We calculated the mean nearest-neighbour distance, elastic constant C13 and elastic constant C12 of 13 crystals of space group R3m. The method was PET-OMAD-S, and the runs were done in UPET. The mean atomic mass needs no calculation of this kind. You can read it off the formula.

| crystal | mean atomic mass (u) | mean nearest-neighbour distance (Å) | C13 (GPa) | C12 (GPa) |
|---|---|---|---|---|
| TaVMo2C4 | 59 | 2.13 | 228 | 196.72 |
| Hf3VC2N2 | 80 | 2.19 | 157 | 132.07 |
| Ta3GeSnC3 | 96 | 2.13 | 132 | 105.06 |
| NaBS2 | 24 | 2.05 | 24 | 96.30 |
| GaBP2 | 36 | 2.07 | 57 | 60.55 |
| Li2Cd4AuPt | 107 | 2.74 | 27 | 54.56 |
| InAuTe2 | 142 | 2.75 | 27 | 50.23 |
| Al4TeSeC2 | 42 | 2.11 | 34 | 46.28 |
| Ge9Sn | 77 | 2.47 | 31 | 35.21 |
| Ga5Sb2As2P | 77 | 2.46 | 31 | 34.53 |
| Mg2AsI | 63 | 2.61 | 8 | 31.63 |
| Ga3In4Sb7 | 109 | 2.72 | 26 | 28.48 |
| In7Sb5As2 | 112 | 2.75 | 27 | 26.60 |

- TaVMo2C4 has the highest elastic constant C13 here, 228 GPa. Mg2AsI has the lowest, 8 GPa.
- Put the elastic constant C13 next to the elastic constant C12. Where the elastic constant C13 is higher, the elastic constant C12 is mostly higher as well.
- Compare Ga5Sb2As2P with NaBS2. The elastic constant C13 is 31 GPa for Ga5Sb2As2P and 24 GPa for NaBS2. The elastic constant C12 is 34.53 GPa for Ga5Sb2As2P and 96.30 GPa for NaBS2. So here the trend breaks, since the elastic constant C12 of Ga5Sb2As2P is lower.